Computed band gap, density and lattice parameter a for crystals of space group P3m1 that contain fluorine

The following table gives the band gap, density and lattice parameter a for 6 crystals of space group P3m1 that contain fluorine. Every entry is the result of a PBEsol calculation performed with the unnamed code.

| crystal | band gap (eV) | density (g/cm³) | a (Å) |
|---|---|---|---|
| Cu2IF | 0.000 | 6.129 | 4.009 |
| LiCuBrF | 0.213 | 4.036 | 4.106 |
| La2HSeSF | 1.713 | 5.974 | 4.111 |
| BaSrPbF6 | 4.766 | 5.783 | 4.203 |
| MgZnAsF | 0.511 | 3.753 | 4.570 |
| KTiTlF6 | 3.763 | 4.854 | 5.817 |

There is a tendency, though not a strict one, for the lattice parameter a to increase with the band gap. A counterexample: La2HSeSF (band gap 1.713 eV, lattice parameter a 4.111 Å) and MgZnAsF (band gap 0.511 eV, lattice parameter a 4.570 Å). The band gap of La2HSeSF is larger, yet its lattice parameter a is smaller. The largest band gap in the table belongs to BaSrPbF6 and the smallest to Cu2IF.